The 13 crystals of three elements in the table below were treated with PBEsol in Quantum ESPRESSO, and their calculated Debye temperature and shear modulus are listed.

| crystal | elastic Debye temperature (K) | shear modulus (GPa) |
|---|---|---|
| RbYO2 (R-3m) | 409.56 | 51 |
| SrFe2As2 (I4/mmm) | 340.75 | 47 |
| CsCdF3 (cubic perovskite) | 273.45 | 26 |
| Pb4TeS3 (Pm-3m) | 213.91 | 30 |
| Nb3MoN4 (P-6m2) | 702.24 | 185 |
| Al4As3P (Pmm2) | 410.67 | 41 |
| CsMnF3 (cubic perovskite) | 325.62 | 31 |
| Mg3ZnSe4 (P-43m) | 244.22 | 17 |
| Sc4Al3Ru (Im-3m) | 474.79 | 59 |
| LiAlAg2 (Heusler) | 316.09 | 38 |
| ZrCdO3 (R-3) | 378.88 | 45 |
| SrMg2N2 (P-3m1) | 596.42 | 74 |
| ScInN2 (C2/m) | 606.77 | 115 |

A higher Debye temperature is, on the whole, accompanied by a higher shear modulus. The comparison of Al4As3P with SrFe2As2 runs counter to this trend. Although Al4As3P has the higher Debye temperature of the two (410.67 K against 340.75 K), its shear modulus is lower (41 GPa against 47 GPa).

The mean shear modulus is 125 GPa for the 3 crystals that contain nitrogen and 38 GPa for those that do not. Nb3MoN4 shows the highest shear modulus (185 GPa) and Mg3ZnSe4 the lowest (17 GPa).